Debye temperature, bulk modulus and volume per atom of crystals that contain aluminium

Listed below are 15 crystals that contain aluminium. Their Debye temperature, bulk modulus and volume per atom were calculated in MACE 0.3.16 with MACE-MPA-0.

```json
[
  {"crystal": "AlTe", "structure": "rock salt", "elastic Debye temperature (K)": 246, "bulk modulus (GPa)": 36.7, "volume per atom (Å³)": 25.38},
  {"crystal": "Al2In6Sb5As3", "structure": "C2", "elastic Debye temperature (K)": 204, "bulk modulus (GPa)": 45.5, "volume per atom (Å³)": 31.94},
  {"crystal": "Al2GaIn3Sb4As2", "structure": "C2", "elastic Debye temperature (K)": 183, "bulk modulus (GPa)": 50.2, "volume per atom (Å³)": 24.52},
  {"crystal": "AlGa2InSbAs3", "structure": "Cm", "elastic Debye temperature (K)": 259, "bulk modulus (GPa)": 56.0, "volume per atom (Å³)": 26.50},
  {"crystal": "Al4As2PN", "structure": "Cm", "elastic Debye temperature (K)": 383, "bulk modulus (GPa)": 89.2, "volume per atom (Å³)": 18.81},
  {"crystal": "AlGa7Pt4", "structure": "P-43m", "elastic Debye temperature (K)": 173, "bulk modulus (GPa)": 92.7, "volume per atom (Å³)": 17.98},
  {"crystal": "AlCuAg2", "structure": "P4/mmm", "elastic Debye temperature (K)": 272, "bulk modulus (GPa)": 100.5, "volume per atom (Å³)": 15.57},
  {"crystal": "ThAl2Pt", "structure": "Cmcm", "elastic Debye temperature (K)": 247, "bulk modulus (GPa)": 110.4, "volume per atom (Å³)": 20.22},
  {"crystal": "BaAl2PbO6", "structure": "P4/mmm", "elastic Debye temperature (K)": 394, "bulk modulus (GPa)": 129.9, "volume per atom (Å³)": 11.84},
  {"crystal": "Ti3Al8Mo", "structure": "Amm2", "elastic Debye temperature (K)": 546, "bulk modulus (GPa)": 131.0, "volume per atom (Å³)": 15.58},
  {"crystal": "Sc5Al2N7", "structure": "I-4m2", "elastic Debye temperature (K)": 533, "bulk modulus (GPa)": 152.9, "volume per atom (Å³)": 13.36},
  {"crystal": "LaAl2BiO6", "structure": "R3", "elastic Debye temperature (K)": 520, "bulk modulus (GPa)": 154.3, "volume per atom (Å³)": 11.36},
  {"crystal": "Mg2ScAl3O8", "structure": "R-3m", "elastic Debye temperature (K)": 768, "bulk modulus (GPa)": 172.5, "volume per atom (Å³)": 10.35},
  {"crystal": "AlFeCo2", "structure": "Heusler", "elastic Debye temperature (K)": 549, "bulk modulus (GPa)": 218.2, "volume per atom (Å³)": 11.70},
  {"crystal": "Sc4Al3N7", "structure": "R3m", "elastic Debye temperature (K)": 885, "bulk modulus (GPa)": 219.7, "volume per atom (Å³)": 10.23}
]
```

Sc4Al3N7 tops the table in Debye temperature with 885 K, and AlGa7Pt4 comes last with 173 K. Mostly, a crystal with a higher Debye temperature also has a higher bulk modulus. AlTe and AlGa7Pt4 go against this. AlTe has the higher Debye temperature (246 K against 173 K) but a lower bulk modulus (36.7 GPa against 92.7 GPa). Similar Debye temperature, different bulk modulus: AlTe has 246 K and 36.7 GPa, ThAl2Pt has 247 K and 110.4 GPa. For the 3 crystals that contain scandium, the mean Debye temperature is 729 K, compared with 331 K for the rest. Some of these crystals exist only on paper, and calculations of this kind cannot tell whether they can be made.